### Lattice parameter c, formation energy and volume per atom of crystals of space group P31m that contain phosphorus

We calculated the lattice parameter c, formation energy and volume per atom of 9 crystals of space group P31m that contain phosphorus with PBE+D3(BJ) in VASP. The results are collected in the table below. The mean atomic mass in the table is not a result of the calculations. It follows directly from the chemical formula.

```
crystal         c (Å)  formation energy (eV/atom)  mean atomic mass (u)  volume per atom (Å³)
Cd2BiPTe6      6.8472                       -0.03                123.04                 29.59
Cd2AsPTe6      6.9551                       -0.01                109.63                 29.73
GeSn2Pb3P6     8.6368                        0.12                 93.12                 28.98
Ge2SnPb3P6     8.5827                        0.13                 89.28                 27.85
AlGa2In3As3P3  6.7565                       -0.22                 69.05                 24.14
Al2GaIn3As3P3  6.7476                       -0.25                 65.49                 24.09
Zn6P3Br2Cl     6.7406                       -0.41                 56.70                 23.02
Zn6P3BrCl2     6.6415                       -0.41                 53.00                 22.58
Ca6P3Br2Cl     7.4236                       -1.67                 44.05                 28.69
```

Of all crystals in the table, GeSn2Pb3P6 has the largest lattice parameter c and Zn6P3BrCl2 the smallest. As a rule of thumb for this table, the larger the lattice parameter c, the larger the volume per atom. Not every pair of crystals follows it. Compare Ge2SnPb3P6 and Cd2BiPTe6. Ge2SnPb3P6 has the larger lattice parameter c, 8.5827 Å against 6.8472 Å. Its volume per atom, however, is smaller: 27.85 Å³ against 29.59 Å³. Likewise, GeSn2Pb3P6 does not follow the tendency when set against Cd2AsPTe6. With 8.6368 Å, GeSn2Pb3P6 has the larger lattice parameter c, while Cd2AsPTe6 has 6.9551 Å. The volume per atom of GeSn2Pb3P6, however, is smaller: 28.98 Å³, where Cd2AsPTe6 has 29.73 Å³. Some of these crystals exist only on paper. Calculations like these do not show which of them can be made.